Below are 7 crystals that contain gallium with their minimum direct gap and effective hole mass, calculated with r2SCAN+D4 using VASP. Relaxation of the structures was done separately, with PBEsol.

```
crystal            minimum direct gap (eV)  hole mass (mₑ)
Al5GaN6 (P3m1)                         4.0            0.76
AlGa2BN4 (P-42m)                       3.4            0.61
GaAlN2 (R3m)                           3.2            0.53
AlGaIn2O6 (R3)                         3.0            1.89
AlGa2N3 (Imm2)                         3.0            0.50
Al2Ga2AsP3 (Pm)                        1.7            0.33
Al2GaInSb4 (Pmm2)                      1.0            0.13
```

The range of effective hole mass runs from 0.13 mₑ for Al2GaInSb4 up to 1.89 mₑ for AlGaIn2O6. Ordering the crystals by rising effective hole mass puts them roughly in order of rising minimum direct gap too. The tendency does not hold for AlGaIn2O6 and AlGa2BN4. With 1.89 mₑ, AlGaIn2O6 has a larger effective hole mass than AlGa2BN4 (0.61 mₑ), while its minimum direct gap, 3.0 eV, is smaller than that of AlGa2BN4 (3.4 eV).